### Results on mean nearest-neighbour distance, density of states near the Fermi level, Drude plasma energy and product of resistivity and mean free path for crystals that contain titanium

This report covers 6 crystals that contain titanium. Their mean nearest-neighbour distance, density of states near the Fermi level, Drude plasma energy and product of resistivity and mean free path were obtained from PBEsol calculations carried out in GPAW and are given in the following table.

\begin{tabular}{lrrrrr}
\hline
crystal & structure & mean nearest-neighbour distance (Å) & DOS within 0.2 eV of the Fermi level (states/eV per atom) & Drude plasma energy (eV) & resistivity × mean free path (×10⁻¹⁶ Ω m²) \\
\hline
LiTiSe2 & P-3m1 & 2.595 & 0.6 & 3.54 & 15.36 \\
ZrTiGe2 & P2/m & 2.652 & 0.5 & 3.93 & 15.75 \\
TiTaSi4 & F222 & 2.536 & 0.3 & 4.28 & 19.71 \\
TiAl & P-3m1 & 2.774 & 0.7 & 4.38 & 10.98 \\
TiTaN2 & P-3m1 & 2.163 & 0.5 & 4.96 & 9.31 \\
TiTaMo2 & P4mm & 2.716 & 1.0 & 6.57 & 6.06 \\
\hline
\end{tabular}

Crystals with a larger mean nearest-neighbour distance tend to have a higher density of states near the Fermi level as well, although the relation is not strict. The comparison of ZrTiGe2 with LiTiSe2 runs against this tendency. Although the mean nearest-neighbour distance of ZrTiGe2 is larger, at 2.652 Å compared with 2.595 Å, its density of states near the Fermi level of 0.5 states/eV per atom is lower than the 0.6 states/eV per atom of LiTiSe2. The largest mean nearest-neighbour distance in the table belongs to TiAl (2.774 Å), the smallest to TiTaN2 (2.163 Å).